### Density, volume per atom and density of states near the Fermi level calculated for crystals of three elements

The table summarizes the density, volume per atom and density of states near the Fermi level computed for 12 crystals of three elements, using the PBE method as implemented in CP2K. Mean atomic masses were obtained from the formulae rather than from the calculations.

```
crystal	density (g/cm³)	mean atomic mass (u)	volume per atom (Å³)	DOS within 0.2 eV of the Fermi level (states/eV per atom)
Co3NiSi4 (R3)	6.6	43.5	10.996	0.409
CdSiN2 (P-6m2)	5.3	42.1	13.306	0.473
AlCu2Sb (Pmn2_1)	6.6	69.0	17.284	0.332
Si3Ge5C2 (Cm)	4.5	47.1	17.513	0.066
AlCuIr (Pmmm)	9.4	94.2	16.609	0.370
NiPd2Si6 (P-3m1)	5.2	48.9	15.476	0.333
VWO5 (I4mm)	4.5	45.0	16.692	0.327
LiTiO2 (R-3m)	3.9	21.7	9.232	0.437
SiGePb (Cm)	6.0	102.6	28.370	0.104
NiPd3Si4 (R3)	7.3	61.3	13.928	0.362
AlGaNi2 (Heusler)	7.2	53.5	12.306	0.446
Ta2NbP3 (P-6)	8.4	91.3	18.014	0.402
```

In most cases, the volume per atom is smaller where the density of states near the Fermi level is higher. One counterexample is found in Ta2NbP3, whose density of states near the Fermi level is higher than that of NiPd2Si6 (0.402 states/eV per atom against 0.333 states/eV per atom) while its volume per atom is larger (18.014 Å³ against 15.476 Å³). The volumes per atom range from 9.232 Å³ for LiTiO2 to 28.370 Å³ for SiGePb.